### Maximum atomic orbital moment and net spin moment per atom of crystals of three elements

The table below collects the maximum atomic orbital moment and net spin moment per atom for 10 crystals of three elements, computed with optB86b-vdW+SOC in VASP. Just so it's clear where the structures come from, they had been relaxed with r2SCAN beforehand, not with the method used for these values. Keep in mind that the mean atomic mass is not an output of the calculations, because the formula fixes it.

| crystal | max. orbital moment of an atom (μB) | net moment per atom (μB) | mean atomic mass (u) |
|---|---|---|---|
| Ti3VS8 (Immm) | 0.02 | 0.072 | 37.59 |
| VSnO4 (Cmmm) | 0.03 | 0.167 | 38.94 |
| VSnO4 (P-42_1m) | 0.03 | 0.167 | 38.94 |
| TiAl10W (P312) | 0.01 | 0.046 | 41.79 |
| Mn2AlCo (F-43m) | 0.06 | 1.739 | 48.95 |
| Al2CoPd6 (Cm) | 0.20 | 0.249 | 83.49 |
| MnPd2Sn (Heusler) | 0.01 | 1.032 | 96.62 |
| MnAg2Sn (Heusler) | 0.02 | 1.039 | 97.35 |
| MnPt2Sn (Heusler) | 0.02 | 1.013 | 140.95 |
| MnAu2Sn (Heusler) | 0.01 | 1.037 | 141.90 |

Of all the crystals here, Mn2AlCo gives the largest net spin moment per atom, 1.739 μB, and TiAl10W the smallest net spin moment per atom, 0.046 μB. There's a trend here: go to a larger net spin moment per atom and the mean atomic mass tends to be higher too. Take Mn2AlCo and MnPt2Sn, though. The net spin moment per atom of Mn2AlCo is larger, 1.739 μB to 1.013 μB, but its mean atomic mass, at 48.95 u, is lower than the 140.95 u of MnPt2Sn. On average, the 5 crystals that contain manganese come to a net spin moment per atom of 1.172 μB, while the remaining crystals average 0.140 μB. In net spin moment per atom, MnAg2Sn and MnAu2Sn are almost level, 1.039 μB against 1.037 μB. In mean atomic mass they are clearly apart, 97.35 u against 141.90 u.